# Calculated band gap, surface energy, mean nearest-neighbour distance and ionisation energy of films that contain oxygen

This table holds the band gap, surface energy, mean nearest-neighbour distance and ionisation energy for 13 films that contain oxygen. None of it is measured: the numbers were computed with r2SCAN, using VASP.

```
crystal          crystal structure    film  band gap (eV)  surface energy (J/m²)  mean nearest-neighbour distance (Å)  ionisation energy (eV)
KMgNiIO6(11-20)               P312  10.4 Å            0.5                   0.96                                1.953                     6.0
KAlMo2O8(10-10)              P-3m1   4.9 Å            0.5                   2.25                                1.801                     6.5
Zn2AgBO4(100)                I-42m   7.1 Å            1.1                   1.55                                1.700                     6.7
KTlO(010)                     C2/m   7.2 Å            1.7                   0.31                                2.391                     3.8
TiO2(110)                   rutile  13.0 Å            2.5                   0.65                                1.872                     7.7
Al2CO(11-20)                 P-6m2   6.9 Å            2.7                   1.36                                1.917                     5.4
Ba2TaBiO6(010)                C2/m  12.2 Å            2.9                   0.66                                2.128                     5.3
ScTaO4(010)                    P-1  15.3 Å            2.9                   2.09                                1.972                     3.8
NaSbO2(001)                   C2/c   4.4 Å            3.0                   0.40                                2.019                     5.1
Hf2N2O(101)                 I4/mmm   7.4 Å            3.0                   1.19                                1.993                     5.2
Li2O(111)             antifluorite  13.2 Å            3.5                   0.66                                1.964                     4.2
Ta2ZnO6(100)              P4_2/mnm   9.5 Å            3.7                   1.11                                1.908                     8.0
ZrO2(110)                 I4_1/amd   5.7 Å            4.4                   1.56                                1.969                     6.9
```

On the whole, the ionisation energy goes down as the mean nearest-neighbour distance goes up. Expect some exceptions. For Ba2TaBiO6(010) and ScTaO4(010) the rule breaks down. The mean nearest-neighbour distance is 2.128 Å for Ba2TaBiO6(010) and 1.972 Å for ScTaO4(010), while the ionisation energy is 5.3 eV for Ba2TaBiO6(010) and 3.8 eV for ScTaO4(010), so the ionisation energy of Ba2TaBiO6(010) is higher. The mean nearest-neighbour distance barely differs between KMgNiIO6(11-20) (1.953 Å) and Li2O(111) (1.964 Å). The ionisation energy does: 6.0 eV against 4.2 eV.